The table lists 19 crystals of four elements with their Young's modulus and elastic constant C13, calculated with PET-OMat-S in UPET 0.3.1.

| crystal | Young's modulus (GPa) | C13 (GPa) |
|---|---|---|
| ScAlIn2As4 (P3m1) | 51 | 36 |
| Mg2Cd4SeS5 (P3m1) | 47 | 37 |
| CrCd2Pt2Ru (R3m) | 50 | 33 |
| CaSnPbCl6 (P312) | 29 | 22 |
| Ti3Mo2C2N3 (R3m) | 344 | 201 |
| Sr10As5Br4Cl (R-3m) | 38 | 15 |
| Cs2SnPbI6 (P4/m) | 16 | 9 |
| Ti2Al3AgRu4 (P4mm) | 187 | 125 |
| YAl2GaN4 (P-42m) | 155 | 126 |
| InB2AsP2 (I-4m2) | 161 | 70 |
| Li3Fe3PtO8 (R-3m) | 123 | 41 |
| Ca2SnPCl3 (P4/mmm) | 48 | 23 |
| GeSn2Te2Se (P-3m1) | 60 | 35 |
| AlInAg2Te4 (I-4) | 39 | 33 |
| Cr4WMo3N8 (P-3m1) | 453 | 220 |
| Ti3V2C2N3 (R3m) | 388 | 171 |
| Ga4InSb4As (R3m) | 63 | 22 |
| TiSnPbC (P3m1) | 74 | 40 |
| MnFeCo9Pt (P3m1) | 200 | 67 |

A higher Young's modulus tends to go with a higher elastic constant C13 in this table. Ga4InSb4As and Mg2Cd4SeS5 go against this tendency: Ga4InSb4As has the higher Young's modulus (63 GPa against 47 GPa), yet its elastic constant C13, 22 GPa, is lower than that of Mg2Cd4SeS5, 37 GPa.

Of the crystals listed, 4 contain nitrogen. Their mean elastic constant C13 is 180 GPa, compared with 41 GPa for the others. The elastic constant C13 ranges from 9 GPa for Cs2SnPbI6 to 220 GPa for Cr4WMo3N8.